Using GPAW with PBEsol, the effective electron mass and mean nearest-neighbour distance were calculated for 14 crystals that contain sodium. The table shows the results.

| crystal | structure | electron mass (mₑ) | mean nearest-neighbour distance (Å) |
|---|---|---|---|
| CsNaMnH6 | F-43m | 2.608 | 1.9357 |
| CsRbNaYCl6 | F-43m | 1.359 | 2.8356 |
| Na3AsSe3 | R3c | 0.905 | 2.6426 |
| Na3MnPCO7 | P2_1/m | 0.534 | 1.6950 |
| NaTlCl2 | P4/mmm | 0.527 | 3.0831 |
| K2NaAsCl6 | Fm-3m | 0.515 | 2.7164 |
| BaNaHfNbO6 | F-43m | 0.481 | 2.1712 |
| Na4H3F | Pm-3m | 0.462 | 2.3688 |
| CsNaGeCl6 | F-43m | 0.461 | 2.5032 |
| NaSbS3 | R3c | 0.405 | 2.5107 |
| RbNaO | P4/nmm | 0.376 | 2.3418 |
| NaGaSe2 | I-42d | 0.203 | 2.5349 |
| NaLiAs2Se4 | Cm | 0.121 | 2.4707 |
| NaIn3P2Te2 | P-4m2 | 0.082 | 2.6723 |

For the effective electron mass, the extremes are CsNaMnH6 at 2.608 mₑ and NaIn3P2Te2 at 0.082 mₑ. In this table, no clear link between the effective electron mass and the mean nearest-neighbour distance can be seen. For the 3 crystals that contain caesium, the effective electron mass averages 1.476 mₑ. The other crystals average 0.419 mₑ. The effective electron mass of Na3MnPCO7 (0.534 mₑ) is close to that of NaTlCl2 (0.527 mₑ). Their mean nearest-neighbour distance, however, differs clearly: 1.6950 Å for Na3MnPCO7, 3.0831 Å for NaTlCl2.